### Computed change in volume per atom and substitution energy of bromine-doped crystals

Below are 12 bromine-doped crystals. For each, the change in volume per atom and substitution energy were calculated with SevenNet-l3i5, using SevenNet.

| crystal | crystal structure | defect | change in volume (%) | substitution energy (eV) |
|---|---|---|---|---|
| LaTe | rock salt | Br-doped, cell of 32 atoms | -1.057 | 0.4 |
| CaTe | rock salt | Br-doped, cell of 32 atoms | -0.419 | -0.8 |
| MgTe | wurtzite | Br-doped, −0.5% biaxial strain in the (0001) plane, cell of 36 atoms | -0.214 | -0.4 |
| Cd6Te2Se3S | P3m1 | Br-doped, cell of 36 atoms | -0.117 | -0.6 |
| PbTe | rock salt | Br-doped, cell of 32 atoms | 0.439 | -0.7 |
| NiPS | P2_13 | Br-doped, cell of 24 atoms | 1.552 | 1.0 |
| LiGaS2 | P-3m1 | Br-doped, cell of 36 atoms | 2.180 | -0.4 |
| SiO2 | P6_322 | Br-doped, cell of 36 atoms | 2.646 | 4.8 |
| InAuTe2 | R3m | Br-doped, cell of 28 atoms | 2.789 | -0.1 |
| MgZnO2 | P3m1 | Br-doped, cell of 36 atoms | 4.194 | 2.4 |
| IrO2 | P4_2/mnm | Br-doped, cell of 24 atoms | 4.360 | 3.7 |
| LiTaO3 | Cmcm | Br-doped, cell of 30 atoms | 5.418 | 3.1 |

On the whole, the change in volume per atom is larger where the substitution energy is higher. This is a tendency, not a law. Br-doped LaTe is an exception. Its substitution energy is higher than that of Br-doped PbTe (0.4 eV against -0.7 eV). Yet its change in volume per atom, -1.057 %, is smaller than that of Br-doped PbTe, 0.439 %. Br-doped NiPS is a further exception. Its substitution energy is higher than that of Br-doped InAuTe2, 1.0 eV against -0.1 eV. Yet its change in volume per atom is smaller, 1.552 % against 2.789 %. We treat neutral defects only. The energies assume that atoms are exchanged with the pure elements.